Results for crystals of space group Cm that contain tellurium: band gaps

This section reports band gaps of 8 crystals of space group Cm that contain tellurium, computed with WC in FLEUR. Geometry relaxation had been carried out with PBEsol and was not repeated here. Mean atomic masses in the table are derived from the formulae, not from the calculations.

| crystal | band gap (eV) | mean atomic mass (u) |
|---|---|---|
| MnCdTe2 | 0.93 | 105.6 |
| MnZnTe2 | 0.79 | 93.9 |
| Ge2TeS | 0.44 | 76.2 |
| Ge3TeSeS | 0.34 | 76.1 |
| MnHgTe2 | 0.29 | 127.7 |
| Ge2Bi2Te5 | 0.24 | 133.5 |
| SnPb3Te2Se2 | 0.00 | 144.2 |
| Ge2Sb2Te5 | 0.00 | 114.1 |

Replacing one element by the next one down its group does not shift the band gap in a consistent direction: MnZnTe2 0.79 eV, MnCdTe2 0.93 eV, MnHgTe2 0.29 eV. Crystals with a larger band gap tend to have a lower mean atomic mass, though not in every case. The tendency does not hold for MnCdTe2 compared with Ge3TeSeS. With a larger band gap (0.93 eV, against 0.34 eV for Ge3TeSeS), MnCdTe2 has a higher mean atomic mass, 105.6 u against 76.1 u. Splitting the table by whether the crystals contain manganese gives mean band gaps of 0.67 eV for those 3 crystals and 0.20 eV for the others.